The table lists the calculated minimum direct gap and volume per atom of 11 crystals that contain mercury, obtained with r2SCAN+SOC in the unnamed code. The column of mean atomic mass comes from the formula, not from the calculations.

```
crystal            minimum direct gap (eV)  volume per atom (Å³)  mean atomic mass (u)
Be4HgSe4S (Imm2)                       2.0                 18.64                    58
Cu2HgGeS4 (I-42m)                      0.3                 19.83                    66
ZnHgS2 (P6_3mc)                        0.8                 22.47                    83
BeCdHgSe3 (P3m1)                       0.6                 24.85                    93
MgCdHgSe3 (P3m1)                       0.6                 28.09                    96
ZnCdHgSe3 (P3m1)                       0.3                 26.84                   103
ZnHgSe2 (P6_3mc)                       0.2                 25.82                   106
CdHgSnSe3 (P3m1)                       0.8                 31.82                   111
MgHgTe2 (I-42d)                        1.0                 34.43                   120
HgZnTe2 (P6_3mc)                       0.2                 31.74                   130
ZnHg2Te3 (C2)                          1.2                 30.77                   142
```

The data show no clear connection between the mean atomic mass and the minimum direct gap.